## Band gap and electron affinity for a set of films that contain arsenic

This table gives the band gap and electron affinity of 7 films that contain arsenic, as obtained from HSEsol calculations carried out in the unnamed code. All structures were taken from an earlier relaxation with PBE.

```
crystal	crystal structure	film	band gap (eV)	electron affinity (eV)
Ga3SbAs2(11-20)	P3m1	4.2 Å	1.9	3.680
GaInAs2(11-20)	R3m	8.4 Å	1.5	3.846
GaIn2Sb2As(010)	Cm	9.0 Å	1.3	3.746
Al9SbAs2N6(100)	–	10 Å, Sb at the surface	2.0	3.651
InAs(110)	zinc blende	19.6 Å	0.7	4.513
AlGa2In2As5(11-20)	R3m	6.3 Å	0.9	4.530
AlIn4Sb3As2(11-20)	R3m	4.5 Å	1.8	3.577
```

In most cases, a larger electron affinity goes together with a smaller band gap. The trend does not hold for Ga3SbAs2(11-20) and AlIn4Sb3As2(11-20). Although Ga3SbAs2(11-20) has the larger electron affinity of the two (3.680 eV against 3.577 eV), its band gap is larger than that of AlIn4Sb3As2(11-20) (1.9 eV against 1.8 eV). At the two ends of the range in band gap are Al9SbAs2N6(100), with 2.0 eV, and InAs(110), with 0.7 eV. If the table is split into the 4 crystals that contain antimony and the others, the mean band gap is 1.8 eV for the first group and 1.0 eV for the second.